# Change in volume per atom, substitution energy and distance to the site's neighbours across a set of aluminium-doped crystals

For 11 aluminium-doped crystals we list here the change in volume per atom, substitution energy and distance to the site's neighbours, which were obtained from calculations with PBEsol, carried out in VASP.

| crystal | crystal structure | defect | change in volume (%) | substitution energy (eV) | mean distance to neighbours (Å) |
|---|---|---|---|---|---|
| LaZnPt2 | P6_3/mmc | Al-doped, cell of 24 atoms | 0.19 | −0.71 | 2.5771 |
| Cr2CdO4 | spinel | Al-doped, cell of 28 atoms | −3.22 | −2.45 | 1.8413 |
| Ni2Si | Pnma | Al-doped, cell of 24 atoms | 1.57 | 0.73 | 2.5515 |
| NiCu | P4/mmm | Al-doped, cell of 32 atoms | 0.83 | −1.63 | 2.5065 |
| LiTi2InO6 | R3 | Al-doped, cell of 40 atoms | −2.79 | −3.19 | 1.9679 |
| Zn3P2S8 | P-4n2 | Al-doped, cell of 26 atoms | −0.43 | 0.85 | 2.2765 |
| LaIrSi3 | I4mm | Al-doped, cell of 25 atoms | 0.77 | 0.44 | 2.6116 |
| Zn3SeS2 | R3 | Al-doped, cell of 24 atoms | 1.47 | 1.11 | 2.3087 |
| In3TlN4 | P3m1 | Al-doped, cell of 32 atoms | −2.29 | −2.37 | 1.9569 |
| CoNiSi4 | P4/mmm | Al-doped, −1% biaxial strain in the (001) plane, cell of 24 atoms | 0.67 | 0.02 | 2.3531 |
| Si3Ge3N8 | R3 | Al-doped, cell of 28 atoms | 1.48 | 0.95 | 1.8779 |

The substitution energy and the change in volume per atom tend to go together: where the substitution energy is higher, the change in volume per atom is mostly larger as well. Compare Al-doped Zn3P2S8 and Al-doped NiCu. Although the substitution energy of Al-doped Zn3P2S8 is higher (0.85 eV against −1.63 eV), its change in volume per atom (−0.43 %) is smaller than the 0.83 % of Al-doped NiCu.